We calculated the minimum optical phonon frequency, maximum zone-centre phonon frequency without LO shift, formation energy and mean nearest-neighbour distance of 12 crystals of space group P4/mmm that contain oxygen with MACE-MPA-0. The calculations used MACE. The table gives the results.

| crystal | min. optical phonon at Γ (cm⁻¹) | max. phonon at Γ, no LO shift (cm⁻¹) | formation energy (eV/atom) | mean nearest-neighbour distance (Å) |
|---|---|---|---|---|
| LuYAl2O6 | −94.5 | 807.5 | −3.3217 | 1.99 |
| Ca2ScTaO6 | −133.9 | 820.6 | −3.2036 | 2.12 |
| Ba2Ti3PbO9 | −212.6 | 687.9 | −2.9590 | 2.17 |
| CsLuTi2O6 | −200.4 | 800.6 | −2.9524 | 2.10 |
| Li2Hf2O5 | −210.8 | 781.7 | −2.9073 | 2.15 |
| BaNb2O6 | −186.1 | 820.8 | −2.8716 | 2.10 |
| TiNbO4 | −235.1 | 556.3 | −2.6976 | 2.15 |
| Ca2ScBiO6 | −146.7 | 695.3 | −2.3757 | 2.19 |
| CaNbSO2 | −182.7 | 490.1 | −2.2650 | 2.27 |
| Mg2TiGeO6 | −226.6 | 828.5 | −2.2323 | 2.03 |
| AlPb2SbO6 | −26.2 | 706.3 | −1.7726 | 2.12 |
| BaMgCd2O4 | −225.6 | 563.4 | −1.5411 | 2.30 |

A trend links the two properties. When the mean nearest-neighbour distance is larger, the maximum zone-centre phonon frequency without LO shift is usually lower. Compare Ca2ScBiO6 with TiNbO4. The mean nearest-neighbour distance of Ca2ScBiO6 is larger, at 2.19 Å against 2.15 Å. But its maximum zone-centre phonon frequency without LO shift is higher, at 695.3 cm⁻¹ against 556.3 cm⁻¹. The table lists phonon frequencies. A negative value stands for an imaginary frequency. Such a mode shows that the structure is unstable in this form.